**Band gap and effective electron mass of crystals that contain aluminium**

Listed below are 12 crystals that contain aluminium together with their band gap and effective electron mass. The values come from vdW-DF-C09 calculations performed in SIESTA 5.4.2. All calculations start from structures relaxed with PBE. Of the quantities listed, the mean atomic mass is the one determined by the formula and not by the calculations. These results do not indicate whether every crystal listed can be made. Some of them exist only on paper.

```
crystal            band gap (eV)  mean atomic mass (u)  electron mass (mₑ)
Al5GaSb4AsP (Pm)             0.5                 66.46                0.12
AlGaS3 (C2/m)                1.4                 38.58                0.19
Al5GaInAs7 (Cm)              1.1                 60.28                0.08
AlGaIn2O6 (P-6m2)            1.5                 42.23                0.21
AlGaCu2O4 (P-3m1)            1.2                 35.97                0.49
Y2Al5BN8 (P3m1)              1.6                 27.22                0.34
Zn2Al3GaO8 (Cm)              2.2                 29.24                0.29
Al5GaSb3As2P (Pm)            0.5                 62.56                0.09
Al5GaAs5P (Pm)               1.4                 50.85                0.32
AlGaO3 (Cm)                  2.9                 28.94                0.30
Al5GaSb2As3P (Pm)            0.6                 58.66                0.11
ScAlCu2O4 (P-3m1)            1.8                 32.88                0.57
```

Averaged over the 3 crystals that contain antimony, the band gap is 0.5 eV. The remaining crystals average 1.7 eV. There is a general tendency for the mean atomic mass to decrease as the band gap increases, with some departures from it. AlGaIn2O6 and AlGaCu2O4 run counter to this tendency. AlGaIn2O6 has the larger band gap of the two, 1.5 eV against 1.2 eV, but a higher mean atomic mass, 42.23 u against 35.97 u.